Calculations with PET-OMAD-S in UPET 0.3.1 provided the elastic constant C12, lattice parameter a and density of 9 crystals with the Heusler structure that contain gold, which are listed in the table below.

```
crystal  C12 (GPa)  a (Å)  density (g/cm³)
AuPd2Bi     134.93   6.57           14.511
ScAlAu2     107.71   6.50           11.247
MgAg2Au     106.05   6.48           10.671
TiInAu2     130.13   6.56           13.112
YAu2Sn       93.82   6.93           12.030
LiAlAu2      91.82   6.21           11.889
LiZn2Au      88.72   6.11            9.732
Cd2AgAu      98.83   6.62           12.118
HfGaAu2     142.74   6.54           15.221
```

The density ranges from 9.732 g/cm³ for LiZn2Au to 15.221 g/cm³ for HfGaAu2. For most pairs of crystals, the one with the higher elastic constant C12 also has the higher density. The trend does not hold for ScAlAu2 and YAu2Sn. Although the elastic constant C12 of ScAlAu2 is higher, at 107.71 GPa compared with 93.82 GPa, its density is lower: 11.247 g/cm³ against 12.030 g/cm³.